# Net spin moment per atom and work function of films with (0001) faces

For 8 films with (0001) faces, the net spin moment per atom and work function were calculated with PBEsol. The calculations were run in SIESTA, and the results are collected in the table. Prior to these calculations, the structures were relaxed with PBE.

\begin{tabular}{lrrrr}
\hline
crystal & crystal structure & film & net moment per atom (μB) & work function (eV) \\
\hline
VSi2(0001) & P6\_422 & 8.5 Å & 0.22 & 4.07 \\
Fe3Re(0001) & P6\_3/mmc & 4.0 Å & 0.60 & 4.90 \\
Co(0001) & hcp & 6.0 Å & 1.71 & 4.95 \\
FeCo2(0001) & CdI2 type & 6.2 Å & 2.04 & 4.81 \\
Fe3Ni2(0001) & – & 8 Å, Fe at the surface & 2.01 & 3.40 \\
Fe2Ni2Ru(0001) & – & 8 Å, Ru at the surface & 1.80 & 3.68 \\
Fe2O3(0001) & R-3c & 8.9 Å & 1.20 & 3.80 \\
Fe2Ni2W(0001) & – & 8 Å, W at the surface & 0.83 & 3.09 \\
\hline
\end{tabular}

- For Co(0001), a work function of 4.95 eV is calculated, which is the largest in the table. The smallest work function is that of Fe2Ni2W(0001), 3.09 eV.
- When the work function and the net spin moment per atom are compared across the table, no consistent relation is found.
- Although the work function is nearly the same for Fe3Re(0001) (4.90 eV) and Co(0001) (4.95 eV), their net spin moment per atom is not: 0.60 μB for Fe3Re(0001), 1.71 μB for Co(0001).